## Films with (110) faces, with calculated work function and density of states near the Fermi level

The table below gives work function and density of states near the Fermi level for 9 films with (110) faces, calculated with PBE using Quantum ESPRESSO. Before these calculations, all structures had been relaxed with PBEsol.

\begin{tabular}{lrrrr}
\hline
crystal & crystal structure & film & work function (eV) & DOS within 0.2 eV of the Fermi level (states/eV per atom) \\
\hline
HfTiN2(110) & P4/mmm & 6.6 Å & 2.406 & 0.427 \\
AlPd(110) & – & 9 Å, Al at the surface & 4.744 & 0.393 \\
WSi2(110) & – & 11 Å, W at the surface & 4.300 & 0.467 \\
La2InAu3(110) & – & 8 Å, In at the surface & 3.371 & 0.976 \\
HfTiCN(110) & P4/mmm & 8.9 Å & 3.163 & 0.257 \\
Mg2HgPbS4(110) & – & 11 Å, Pb at the surface & 3.712 & 0.084 \\
TiN(110) & rock salt & 10.4 Å & 3.149 & 0.458 \\
LaScAg2(110) & – & 10 Å, La at the surface & 2.589 & 1.161 \\
Li5Cd2(110) & – & 11 Å, Cd at the surface & 3.838 & 0.525 \\
\hline
\end{tabular}

AlPd(110) has the largest work function in the table, at 4.744 eV. The smallest work function belongs to HfTiN2(110), at 2.406 eV. Sorting by density of states near the Fermi level does not put the crystals in any recognisable order of work function. Averaging the work function over the 3 crystals that contain nitrogen gives 2.906 eV. The same average over the other crystals gives 3.759 eV. WSi2(110) (0.467 states/eV per atom) and TiN(110) (0.458 states/eV per atom) are close in density of states near the Fermi level, but their work functions differ clearly, at 4.300 eV and 3.149 eV.